Below are 16 films with (111) faces. Their density of states near the Fermi level and mean nearest-neighbour distance were calculated using r2SCAN as implemented in the unnamed code.

| crystal | crystal structure | film | DOS within 0.2 eV of the Fermi level (states/eV per atom) | mean nearest-neighbour distance (Å) |
|---|---|---|---|---|
| CoSi2(111) | fluorite | 6.2 Å | 0.555 | 2.274 |
| Co(111) | fcc | 4.1 Å | 0.578 | 2.361 |
| Sc6In2O(111) | Fm-3m | 20.5 Å | 1.176 | 2.429 |
| TaCo3(111) | Cu3Au type | 8.3 Å | 1.261 | 2.481 |
| Al2Au(111) | antifluorite | 3.5 Å | 0.369 | 2.510 |
| W2Mo9(111) | – | 10 Å, W at the surface | 0.626 | 2.584 |
| Ag2Mo9(111) | – | 10 Å, Ag at the surface | 0.798 | 2.644 |
| Ti2Ta9(111) | – | 10 Å, Ti at the surface | 1.339 | 2.703 |
| Rb2SbCl6(111) | Fm-3m | 17.5 Å | 0.393 | 2.742 |
| LiAl3(111) | Cu3Au type | 14.0 Å | 0.361 | 2.788 |
| Al(111) | fcc | 21.0 Å | 0.344 | 2.824 |
| Ti3Au(111) | Cu3Au type | 11.6 Å | 1.410 | 2.839 |
| YSn3(111) | Cu3Au type | 8.1 Å | 0.425 | 3.174 |
| YPb3(111) | Cu3Au type | 14.1 Å | 0.553 | 3.241 |
| ThPb3(111) | – | 11 Å, Pb at the surface | 0.727 | 3.283 |
| Th2In3Pb3(111) | – | 11 Å, In at the surface | 0.731 | 3.295 |

Ti3Au(111) has the highest density of states near the Fermi level in the table (1.410 states/eV per atom), and Al(111) the lowest density of states near the Fermi level (0.344 states/eV per atom). We see no obvious link between mean nearest-neighbour distance and density of states near the Fermi level in this set. Ti2Ta9(111) and Rb2SbCl6(111) are close in mean nearest-neighbour distance, 2.703 Å against 2.742 Å, but not in density of states near the Fermi level, 1.339 states/eV per atom against 0.393 states/eV per atom.